### Crystals that contain oxygen: band gaps

The table below gives the band gaps of 13 crystals that contain oxygen, calculated with LAK in VASP. Note on method: the structures were relaxed with PBEsol ahead of, and independently of, the calculations reported here. Unlike the other columns, the mean atomic mass is taken from the formula rather than from the calculations.

| crystal | structure | band gap (eV) | mean atomic mass (u) |
|---|---|---|---|
| ZrHfPb2O6 | Fm-3m | 3.1 | 78.01 |
| WO3 | ReO3 type | 1.0 | 57.96 |
| MnMoB2O6 | R-3 | 0.0 | 26.85 |
| ScAl2BiO6 | P4_2/mcm | 2.9 | 40.39 |
| SrHfO3 | cubic perovskite | 4.6 | 62.82 |
| KEuHfMoO6 | F-43m | 0.0 | 56.15 |
| TiSi3O8 | Cmmm | 2.5 | 21.68 |
| MgCoO2 | Pmn2_1 | 1.1 | 28.81 |
| NbWO5 | Amm2 | 0.0 | 50.96 |
| SrCaScIrO6 | F-43m | 0.0 | 46.09 |
| ZrTiO4 | Pc | 3.5 | 33.85 |
| Ba2CoWO6 | Fm-3m | 0.0 | 61.34 |
| Ni3P2O8 | P2_1/c | 2.9 | 28.16 |

Among the crystals that contain tungsten, 3 in all, the mean band gap comes to 0.3 eV, whereas the other entries give a mean of 2.1 eV. In this table the band gap and the mean atomic mass vary without any obvious connection to one another.